Worked example with crystals that contain manganese: maximum atomic spin moment, density and volume per atom

In this example, the unnamed code and r2SCAN were used to calculate the maximum atomic spin moment, density and volume per atom for 14 crystals that contain manganese, and the results are collected in the table below.

```
crystal,structure,max. spin moment of an atom (μB),density (g/cm³),volume per atom (Å³)
MnRhSb,half-Heusler,4.0,8.177,18.927
MnCuSb,I-4m2,4.2,7.090,18.756
MnCoPtGe,F-43m,3.9,11.537,13.731
MnCo2Sb,Heusler,3.6,9.179,13.322
MnCoRhGe,F-43m,3.6,9.390,12.795
Li4Nb3Mn3Te2O16,Cm,4.1,4.723,12.337
La2MnGaO6,R-3,3.5,6.945,11.919
MnWO4,P2/c,4.3,7.327,11.437
MnGaCo2,Heusler,2.9,8.806,11.433
MnNiF6,R-3,2.7,4.140,11.412
Mn2FeCo2Ni7,Pm,3.5,8.611,11.160
MnFe2CoNi12,R-3m,3.5,8.868,10.883
MnO2,rutile,2.4,5.252,9.162
Mn4C3O,R-3m,3.2,6.174,9.138
```

As a general pattern, the maximum atomic spin moment tends to be larger where the volume per atom is larger. Some crystals may not follow it. Exceptions do occur, such as MnCoPtGe compared with MnWO4. With 13.731 Å³ against 11.437 Å³, MnCoPtGe has the larger volume per atom, but its maximum atomic spin moment (3.9 μB) is smaller than that of MnWO4 (4.3 μB). On average, the maximum atomic spin moment is 3.9 μB for the 3 crystals that contain antimony and 3.4 μB for the remaining ones.